The table lists the density, mean nearest-neighbour distance and net spin moment per atom of 10 crystals of three elements. All values were calculated with PBE in VASP 6.6.1.

```
crystal	density (g/cm³)	mean nearest-neighbour distance (Å)	net moment per atom (μB)
CoNiO2 (Pmmm)	6.655	2.0959	0.0
V3GaO6 (R3)	2.519	1.7570	0.2
NaVSe2 (R-3m)	4.538	2.6902	0.5
Na3GdBr6 (R3)	3.610	2.8857	0.7
FePtB (Cm)	12.996	2.0665	0.8
Hf3NbFe8 (P3m1)	10.733	2.5739	1.0
ZrCr4N5 (R-3m)	6.374	2.0965	1.0
Fe3Se2S (P6_3/mmc)	6.445	2.4270	1.2
Nd2SO2 (P-3m1)	6.365	2.4824	1.2
MnZnS2 (P3m1)	3.598	2.3865	1.2
```

The largest mean nearest-neighbour distance in the table belongs to Na3GdBr6 (2.8857 Å). The smallest mean nearest-neighbour distance belongs to V3GaO6 (1.7570 Å). No clear trend connects the net spin moment per atom with the mean nearest-neighbour distance in this set.